### Table: band gap and extinction coefficient at 589 nm of crystals of four elements

The following 6 crystals of four elements were calculated with LAK in VASP. The table gives their band gap and extinction coefficient at 589 nm. Geometries come from a prior relaxation with r2SCAN.

| crystal | band gap (eV) | extinction coefficient at 589 nm |
|---|---|---|
| Ba2TaAsO6 (Fm-3m) | 2.7 | 0.0 |
| Ba2TaBiO6 (R-3) | 3.2 | 0.0 |
| BaSrSb2O6 (Cm) | 1.4 | 0.0 |
| Ba2TiTaO6 (Fm-3m) | 0.0 | 0.1 |
| BaSrBi2O6 (Cm) | 0.6 | 0.9 |
| Fe4Co2SiGe (P-4m2) | 0.0 | 3.7 |

Averaged over the 3 crystals that contain tantalum, the extinction coefficient at 589 nm is 0.0. For the rest of the table the mean is 1.5. As a rule, the extinction coefficient at 589 nm falls as the band gap rises, although individual crystals deviate. BaSrBi2O6 is an exception to this: its band gap is larger than that of Ba2TiTaO6 (0.6 eV against 0.0 eV), yet its extinction coefficient at 589 nm is higher (0.9 against 0.1).